**Calculated density, volume per atom and elastic constant C13 of crystals of three elements**

Below are 14 crystals of three elements with their density, volume per atom and elastic constant C13, as calculated using UPET with PET-OMat-S.

| crystal | structure | density (g/cm³) | volume per atom (Å³) | C13 (GPa) |
|---|---|---|---|---|
| GaIn4Sb5 | R3m | 5.4 | 35.290 | 22 |
| AlIn2Sb3 | P3m1 | 5.0 | 34.332 | 21 |
| Sc2GaBi3 | P-6m2 | 7.5 | 28.911 | 29 |
| BaZrGa6 | P4/mmm | 6.3 | 21.480 | 35 |
| HfTaSi | P3_212 | 12.1 | 17.782 | 100 |
| VInC2 | P6_3mc | 5.6 | 14.062 | 83 |
| VCoSi4 | R-3m | 4.4 | 13.965 | 91 |
| Mg4CdO5 | I-4m2 | 3.7 | 13.132 | 95 |
| MnNiP2 | P-3m1 | 5.8 | 12.570 | 53 |
| Ta4NbC4 | I4/m | 12.9 | 12.332 | 138 |
| Mg2ZnN2 | I4/mmm | 3.9 | 12.207 | 46 |
| ZrTiC2 | P-3m1 | 5.8 | 11.646 | 119 |
| MgPtO2 | R-3m | 9.3 | 11.231 | 120 |
| Ni3SeO6 | R3 | 5.8 | 10.054 | 92 |

Volume per atom and elastic constant C13 tend to move in opposite directions here, with some exceptions. One exception: HfTaSi has the larger volume per atom (17.782 Å³ against 12.207 Å³ for Mg2ZnN2), yet its elastic constant C13 (100 GPa) is higher than that of Mg2ZnN2 (46 GPa). MnNiP2 and Ta4NbC4 have nearly the same volume per atom (12.570 Å³ and 12.332 Å³) but clearly different elastic constants C13 (53 GPa and 138 GPa).